This table covers density, formation energy, density of states near the Fermi level and volume per atom for 18 crystals of space group P4/mmm. The numbers come from calculations. They were run in VASP with r2SCAN.

| crystal | density (g/cm³) | formation energy (eV/atom) | DOS within 0.2 eV of the Fermi level (states/eV per atom) | volume per atom (Å³) |
|---|---|---|---|---|
| MgAlHC | 2.7 | 0.0413 | 0.07 | 9.79 |
| TaRuCN | 12.2 | -0.1173 | 0.65 | 10.46 |
| Cu7Ir | 11.1 | 0.0502 | 0.43 | 11.91 |
| TaNbB2 | 10.1 | -0.6978 | 0.19 | 12.14 |
| SrNi3O4 | 5.2 | -1.4827 | 0.44 | 13.02 |
| Hf2AlInO6 | 7.5 | -2.4643 | 0.05 | 13.17 |
| Al2CoAg | 6.7 | -0.3122 | 0.23 | 13.76 |
| MnFePt6 | 17.9 | -0.4162 | 0.64 | 14.85 |
| Ti2TaRu4W | 12.0 | -0.4016 | 1.15 | 14.93 |
| CuAgPt2 | 15.6 | -0.0136 | 0.69 | 14.95 |
| NbAl6Mo | 4.8 | -0.3979 | 0.42 | 15.28 |
| MgAuPd6 | 11.6 | -0.2763 | 0.97 | 15.38 |
| GaHgRe2 | 16.6 | 0.7086 | 0.90 | 16.08 |
| Pt2SeS | 12.2 | -0.0214 | 0.47 | 17.00 |
| In2Co | 8.3 | 0.0346 | 0.64 | 19.22 |
| YTi2S4I | 3.5 | -1.5212 | 0.58 | 25.78 |
| Ca2SnPBr3 | 3.8 | -1.5470 | 0.07 | 29.59 |
| Cs2InAuI6 | 5.3 | -1.0986 | 0.10 | 41.97 |

MnFePt6 has the highest density in the table, at 17.9 g/cm³. MgAlHC has the lowest, at 2.7 g/cm³. The density of states near the Fermi level tends to follow the density. Crystals whose density is higher mostly have a density of states near the Fermi level that is higher. Not every pair fits. TaNbB2 has the higher density, 10.1 g/cm³ compared with 3.5 g/cm³ for YTi2S4I. Its density of states near the Fermi level, 0.19 states/eV per atom, is lower than the 0.58 states/eV per atom of YTi2S4I. MnFePt6 and Ti2TaRu4W likewise go against the tendency. The density of MnFePt6 is 17.9 g/cm³, and that of Ti2TaRu4W is 12.0 g/cm³. The higher density belongs to MnFePt6. Even so, MnFePt6 has the lower density of states near the Fermi level. Its value is 0.64 states/eV per atom, compared with 1.15 states/eV per atom for Ti2TaRu4W. Compare TaRuCN with Ti2TaRu4W. The density is almost equal, 12.2 g/cm³ against 12.0 g/cm³. The density of states near the Fermi level is not: 0.65 states/eV per atom against 1.15 states/eV per atom. Consider the crystals that contain platinum. There are 3 of them. On average their density is 15.2 g/cm³, against 8.1 g/cm³ for the others.